## Calculated work function and surface energy for films that contain bismuth

This table reports the work function and surface energy of 7 films that contain bismuth, calculated with PBEsol using GPAW with local orbitals.

```
crystal	crystal structure	film	work function (eV)	surface energy (J/m²)
PdBi(11-20)	NiAs type	10.7 Å	4.4	0.93
MnBi(10-10)	NiAs type	7.3 Å	4.4	0.86
AuSnBi(11-20)	P3m1	4.2 Å	4.3	0.70
IrBi2(010)	P2_1/c	13.6 Å	4.2	1.02
GeBiTe2(110)	P2/m	12.3 Å	4.0	0.17
PbBi(010)	P2_1/m	17.9 Å	3.8	0.45
Na3Bi(0001)	P6_3/mmc	19.3 Å	2.8	0.28
```

Crystals with a higher surface energy tend to have a larger work function as well. Compared with MnBi(10-10), IrBi2(010) has a higher surface energy (1.02 J/m² vs. 0.86 J/m²) and still a smaller work function (4.2 eV vs. 4.4 eV), contrary to the trend.